Table of density of states near the Fermi level, elastic constant C13 and lattice thermal conductivity at 300 K for crystals that contain copper

Below are 6 crystals that contain copper. For each, the density of states near the Fermi level, elastic constant C13 and lattice thermal conductivity at 300 K are given. The values come from PBEsol calculations in the unnamed code.

| crystal | structure | DOS within 0.2 eV of the Fermi level (states/eV per atom) | C13 (GPa) | lattice thermal conductivity at 300 K (W/(m K)) |
|---|---|---|---|---|
| CuGeAsS | R3m | 0.1 | 40.08 | 17.68 |
| CuGeAsSe | R3m | 0.2 | 43.34 | 14.10 |
| CuGeAsTe | R3m | 0.3 | 44.20 | 11.19 |
| Cu3SbTe4 | I-42m | 0.4 | 48.72 | 5.01 |
| Cu2AgSbSe4 | I-42m | 0.2 | 56.29 | 1.63 |
| Cu2AgAsSe4 | I-42m | 0.2 | 58.24 | 1.43 |

The lattice thermal conductivity at 300 K ranges from 1.43 W/(m K) for Cu2AgAsSe4 to 17.68 W/(m K) for CuGeAsS. Rank the crystals by elastic constant C13. The ranking by lattice thermal conductivity at 300 K is the same list, reversed. Crystals that contain germanium: 3 entries, mean lattice thermal conductivity at 300 K 14.32 W/(m K). All others: mean lattice thermal conductivity at 300 K 2.69 W/(m K).